Crystals that contain germanium and their calculated elastic constant C44, band gap and transverse speed of sound

For 6 crystals that contain germanium, the elastic constant C44, band gap and transverse speed of sound were obtained from vdW-DF-C09 calculations in SIESTA 5.4.2 and are collected in the following table.

| crystal | C44 (GPa) | band gap (eV) | transverse speed of sound (km/s) |
|---|---|---|---|
| MgGeN2 (R-3m) | 135 | 2.1 | 5.41 |
| SiGe (zinc blende) | 69 | 0.6 | 3.82 |
| Ge3C (P3m1) | 48 | 0.0 | 2.97 |
| LiGaGe (half-Heusler) | 46 | 0.0 | 2.89 |
| ScZnGe (P-62m) | 54 | 0.0 | 2.58 |
| Ge3Te2Se (P3m1) | 43 | 0.6 | 2.44 |

On the whole, crystals with a higher transverse speed of sound are found to have a higher elastic constant C44. This tendency does not hold for Ge3C and ScZnGe. Although Ge3C has the higher transverse speed of sound of the two (2.97 km/s against 2.58 km/s), its elastic constant C44, 48 GPa, is lower than that of ScZnGe, 54 GPa. The elastic constant C44 ranges from 43 GPa for Ge3Te2Se to 135 GPa for MgGeN2.